Table of density of states near the Fermi level, degree of spin polarisation near the Fermi level and maximum atomic spin moment for a set of crystals of space group I4/mmm that contain sulfur

This report covers 9 crystals of space group I4/mmm that contain sulfur. Their density of states near the Fermi level, degree of spin polarisation near the Fermi level and maximum atomic spin moment were obtained from PBEsol calculations carried out in VASP 6.6.1 and are given in the following table.

\begin{tabular}{lrrr}
\hline
crystal & DOS within 0.2 eV of the Fermi level (states/eV per atom) & degree of spin polarisation (\%) & max. spin moment of an atom (μB) \\
\hline
Sm2CuS4 & 2.51 & 89.5 & 5.258 \\
Pr2CuS4 & 2.35 & 95.3 & 1.891 \\
Ce2CuS4 & 1.84 & 94.4 & 0.769 \\
CdFe4P4S & 0.71 & 15.9 & 0.885 \\
Mn4CdP4S & 0.64 & 39.5 & 2.965 \\
Ba2Ni2S2OF2 & 0.56 & 25.1 & 0.191 \\
Sr2MnS4 & 0.43 & 38.1 & 2.924 \\
Sr2CoCu2S2O2 & 0.39 & 66.2 & 1.574 \\
Gd2CuS4 & 0.19 & 2.2 & 6.754 \\
\hline
\end{tabular}

At the upper end of the range, Sm2CuS4 reaches a density of states near the Fermi level of 2.51 states/eV per atom. At the lower end stands Gd2CuS4, with 0.19 states/eV per atom. The table shows a tendency for density of states near the Fermi level and degree of spin polarisation near the Fermi level to increase together, though not without exceptions. CdFe4P4S and Sr2CoCu2S2O2 form an exception: the higher density of states near the Fermi level belongs to CdFe4P4S (0.71 states/eV per atom, compared with 0.39 states/eV per atom), whereas its degree of spin polarisation near the Fermi level (15.9 %) is lower than that of Sr2CoCu2S2O2 (66.2 %). Averaged over the 5 crystals that contain copper, the density of states near the Fermi level is 1.46 states/eV per atom. For the remaining crystals the mean is 0.58 states/eV per atom.